The volume per atom and density of 16 crystals that contain copper are listed below. They were computed with SIESTA 5.4.2, using PBEsol. The column with the mean atomic mass is not a computed result. It is derived from the formula.

```
crystal,structure,mean atomic mass (u),volume per atom (Å³),density (g/cm³)
Ta2CuRu,Cmmm,132,15.082,14.492
In2Ni4CuAg,Pm,79,13.521,9.761
Al3Cu3Pt2,P-6m2,83,14.688,9.352
Ga4CuAu,Pmn2_1,90,16.386,9.111
ZnCu,CsCl type,64,12.206,8.770
CoCu5Sn6,R-3,91,17.942,8.398
Cd2Cu,antifluorite,96,19.387,8.233
In12CuAg2Au,Pmm2,116,23.996,8.019
SrLaCuO4,I4mm,51,12.981,6.471
Cu2HgPbSeS3,Cm,89,22.896,6.437
MgCu3O4,Pm-3m,35,9.205,6.290
Al5Ni3Cu2,P4/mmm,44,12.253,5.937
TaCuS3,Pnma,68,19.091,5.926
Al6Cu2Rh,C2/m,44,16.305,4.434
Ca2CuO3,Immm,32,12.278,4.321
K2CuSbCl6,Fm-3m,48,26.708,2.961
```

At the top of the range in density stands Ta2CuRu, with 14.492 g/cm³. At the bottom stands K2CuSbCl6, with 2.961 g/cm³. The table shows a link between the two properties. A higher mean atomic mass mostly comes with a higher density.

Compare In12CuAg2Au with In2Ni4CuAg. The mean atomic mass is higher for In12CuAg2Au (116 u) than for In2Ni4CuAg (79 u). Still, the density of In12CuAg2Au is lower, at 8.019 g/cm³ against 9.761 g/cm³. In12CuAg2Au is less dense than In2Ni4CuAg, although its atoms are heavier. Its atoms take up more room: 23.996 Å³ against 13.521 Å³. This explains the difference, since density is mean atomic mass over volume per atom.